**Drude plasma energy, product of resistivity and mean free path and mean nearest-neighbour distance of crystals that contain titanium**

The table below gives Drude plasma energy, product of resistivity and mean free path and mean nearest-neighbour distance for 6 crystals that contain titanium, calculated with PBE+D3(BJ) using VASP 6.6.1.

| crystal | structure | Drude plasma energy (eV) | resistivity × mean free path (×10⁻¹⁶ Ω m²) | mean nearest-neighbour distance (Å) |
|---|---|---|---|---|
| TiPtSe4 | C2/m | 1.7 | 59.525 | 2.543 |
| TiPtSe3S | P3m1 | 1.8 | 41.987 | 2.494 |
| TiSe2 | CdI2 type | 2.8 | 30.572 | 2.541 |
| HfTiTe4 | C2/m | 2.9 | 27.285 | 2.792 |
| ZrTiTe4 | C2/m | 3.2 | 24.960 | 2.796 |
| TiTe2 | CdI2 type | 3.5 | 20.475 | 2.748 |

As a rule, the mean nearest-neighbour distance is larger where the Drude plasma energy is higher. This is a tendency, not a strict law. Compare TiPtSe3S with TiPtSe4. Although TiPtSe3S has the higher Drude plasma energy (1.8 eV, against 1.7 eV), its mean nearest-neighbour distance of 2.494 Å is smaller than the 2.543 Å of TiPtSe4.